Calculated volume per atom and density of crystals that contain tellurium

Using PET-OMAD-S as implemented in UPET, the volume per atom and density were computed for 10 crystals that contain tellurium. The table summarizes these values.

\begin{tabular}{lrrr}
\hline
crystal & structure & volume per atom (Å³) & density (g/cm³) \\
\hline
TaNbTeC & Imm2 & 16.173 & 10.613 \\
Cd3TeSe2 & Cmc2\_1 & 30.069 & 5.732 \\
SnTe & R3m & 30.963 & 6.605 \\
Pd2PtSnTe4 & P-1 & 23.938 & 8.992 \\
Pb4TeSeS2 & Pm & 29.074 & 7.850 \\
Cs3AuTe & P6\_3/mmc & 60.703 & 3.957 \\
ZnTe & P6\_222 & 25.185 & 6.362 \\
Hg2TeSe & P3m1 & 31.711 & 7.956 \\
Mg2Cd2HgTeSe4 & C2 & 28.670 & 5.314 \\
Bi2TeO2 & I4/mmm & 19.837 & 9.669 \\
\hline
\end{tabular}

A larger volume per atom usually goes together with a lower density in this table. A case that does not fit is that of Hg2TeSe and Mg2Cd2HgTeSe4. The volume per atom is 31.711 Å³ for Hg2TeSe and 28.670 Å³ for Mg2Cd2HgTeSe4, and the density is 7.956 g/cm³ and 5.314 g/cm³, so the crystal with the larger volume per atom here has the higher density. Density depends on both atomic mass and volume per atom. For Hg2TeSe, the mean atomic mass of 151.9 u, compared with 91.8 u for Mg2Cd2HgTeSe4, more than offsets its larger volume per atom, so Hg2TeSe is the denser crystal. In this set, TaNbTeC stands at the top in density, with 10.613 g/cm³, and Cs3AuTe at the bottom, with 3.957 g/cm³.